Calculations with RPBE in SIESTA gave work function and density of states near the Fermi level for 8 films with (001) faces. The results are listed below. Before these calculations, the structures had been relaxed with PBE.

```
crystal        crystal structure                    film  work function (eV)  DOS within 0.2 eV of the Fermi level (states/eV per atom)
NiO(001)               rock salt                   8.4 Å                4.03                                                       0.42
TiN(001)               rock salt                  10.6 Å                2.58                                                       0.43
MnSi(001)                  P2_13                   9.0 Å                3.95                                                       0.56
HfNbC2(001)                    –  9 Å, Nb at the surface                3.52                                                       0.20
Al2Pd3Pt(001)                  –  7 Å, Pt at the surface                4.55                                                       0.41
Zn2InTe3(001)                  –  9 Å, Zn at the surface                4.10                                                       0.35
HfN(001)               rock salt                  13.6 Å                1.81                                                       0.27
WMo6(001)                   C2/m                  10.4 Å                3.11                                                       0.93
```

Al2Pd3Pt(001) has the largest work function in the table, 4.55 eV. The smallest work function belongs to HfN(001), with 1.81 eV. No clear link between the density of states near the Fermi level and the work function appears here.